# Calculated net spin moment per atom and Fermi velocity for a set of crystals that contain cobalt

For 17 crystals that contain cobalt, the net spin moment per atom and Fermi velocity were computed with WC in SIESTA. The table shows them. The geometries come from a prior relaxation with PBE. For completeness: the mean atomic mass is derived from the formula alone.

```
crystal            mean atomic mass (u)  net moment per atom (μB)  mean Fermi velocity (×10⁵ m/s)
CoRe2Si (F-43m)                   114.9                       0.5                            2.91
FeCoAgPb (F-43m)                  107.5                       1.1                            2.81
Co2PdPt (Pmmm)                    104.8                       1.1                            2.83
TaNbCo2 (P4/mmm)                   97.9                       0.8                            2.58
FeCoCuPb (F-43m)                   96.4                       1.0                            4.29
FeCoNiPb (F-43m)                   95.2                       1.1                            2.03
CoAg2Ru (Heusler)                  93.9                       0.8                            2.72
CoSn (NiAs type)                   88.8                       0.4                            4.43
ScTaCo2 (P4/mmm)                   85.9                       0.4                            2.45
Co3Pd (P-6m2)                      70.8                       1.4                            2.87
FeCoNiPd (Pmmm)                    70.0                       1.4                            3.29
MnCo3 (P2/m)                       57.9                       2.1                            2.46
FeCo (CsCl type)                   57.4                       2.3                            3.66
AlCoCu (P3m1)                      49.8                       0.4                            2.50
VCo2Si (Heusler)                   49.2                       0.7                            1.85
AlCoNi (P3m1)                      48.2                       0.5                            2.17
AlCo (R-3m)                        43.0                       0.3                            3.28
```

For this set, the Fermi velocity and the mean atomic mass appear unrelated.